Results for point defects in crystals that contain lead: change in volume per atom, substitution energy and distance to the site's neighbours

We calculated change in volume per atom, substitution energy and distance to the site's neighbours for 11 point defects in crystals that contain lead. All values come from SevenNet-l3i5 calculations carried out in SevenNet 0.13.0.

| crystal | crystal structure | defect | change in volume (%) | substitution energy (eV) | mean distance to neighbours (Å) |
|---|---|---|---|---|---|
| PbClF | Pmmn | Se-doped, −2% biaxial strain in the (100) plane, cell of 24 atoms | 5.833 | 4.68 | 2.867 |
| Mg3Pb4Se4S3 | R3m | Sb-doped, cell of 42 atoms | 1.311 | 1.80 | 3.046 |
| Pb4SeS3 | Pmmm | Sb-doped, cell of 32 atoms | 0.629 | 1.48 | 3.100 |
| TaAlPb2O6 | P4/mmm | N-doped, cell of 30 atoms | 0.080 | 4.49 | 1.985 |
| Li2GePbSe4 | I-4 | Sb-doped, cell of 32 atoms | -0.058 | 1.12 | 2.895 |
| SrGePbO4 | P2_12_12_1 | N-doped, cell of 28 atoms | -0.123 | 4.65 | 1.853 |
| MgSn2PbO6 | R3 | N-doped, cell of 30 atoms | -0.435 | 3.78 | 2.121 |
| CdPbTe2 | R-3m | Sb-doped, cell of 28 atoms | -0.728 | 0.73 | 3.135 |
| Pb2SeS | R-3m | P-doped, cell of 28 atoms | -0.909 | 1.29 | 2.949 |
| SiPb | wurtzite | Ge-doped, cell of 36 atoms | -1.622 | -0.65 | 2.478 |
| PbO2 | Pa-3 | Sb-doped, cell of 24 atoms | -2.349 | -2.52 | 2.047 |

On the whole, substitution energy and change in volume per atom rise together in this table: where the substitution energy is higher, the change in volume per atom is mostly larger too. The comparison of N-doped SrGePbO4 with Sb-doped Mg3Pb4Se4S3 runs against the tendency: the substitution energy of N-doped SrGePbO4 is higher (4.65 eV against 1.80 eV), whereas its change in volume per atom is smaller (-0.123 % against 1.311 %).

The defect energies are given for neutral defects, with atoms exchanged with the pure elements.